Computed values of work function, density of states near the Fermi level, surface energy and mean nearest-neighbour distance for films with (100) faces

For 13 films with (100) faces, the work function, density of states near the Fermi level, surface energy and mean nearest-neighbour distance were calculated with r2SCAN using the unnamed code. The results are collected in the following table.

```
crystal        crystal structure    film  work function (eV)  DOS within 0.2 eV of the Fermi level (states/eV per atom)  surface energy (J/m²)  mean nearest-neighbour distance (Å)
Al4CuRu(100)                I422   5.9 Å               4.118                                                        0.6                  1.814                                 2.46
Ti2N(100)                 rutile   5.0 Å               3.430                                                        1.4                  2.870                                 2.01
Zn3Ru(100)                I4/mmm   9.3 Å               4.478                                                        0.7                  1.864                                 2.56
In(100)                   I4/mmm  13.4 Å               4.050                                                        0.5                  0.413                                 3.28
ZrAl3(100)                I4/mmm   4.0 Å               3.940                                                        0.5                  1.803                                 2.71
Sc2AlSi2(100)             P4/mbm  19.6 Å               3.567                                                        0.4                  1.542                                 2.55
TiTaSi4(100)                Amm2   5.3 Å               4.677                                                        0.6                  2.043                                 2.48
Ta2Ni3(100)               P4/nmm   4.7 Å               4.250                                                        1.1                  3.184                                 2.49
TaPd8(100)                I4/mmm  12.4 Å               4.675                                                        0.8                  1.939                                 2.69
YCu2(100)                   Imma   6.4 Å               3.657                                                        0.7                  1.445                                 2.59
ZrCoBC(100)               P4/nmm  10.1 Å               4.370                                                        0.4                  3.047                                 1.83
ThBi2(100)                P4/nmm  11.3 Å               4.070                                                        0.5                  0.920                                 3.21
Hf4N3(100)                I4/mmm   4.5 Å               2.620                                                        0.4                  1.692                                 2.23
```

A larger mean nearest-neighbour distance generally goes together with a lower surface energy in this table. TaPd8(100) and Hf4N3(100) run against this tendency. TaPd8(100) has the larger mean nearest-neighbour distance of the two (2.69 Å against 2.23 Å), yet its surface energy is higher (1.939 J/m² against 1.692 J/m²). With values of 2.48 Å and 2.49 Å, TiTaSi4(100) and Ta2Ni3(100) hardly differ in mean nearest-neighbour distance. Their surface energy, however, is 2.043 J/m² and 3.184 J/m² respectively. In(100) shows the largest mean nearest-neighbour distance, 3.28 Å, whereas ZrCoBC(100) shows the smallest, 1.83 Å.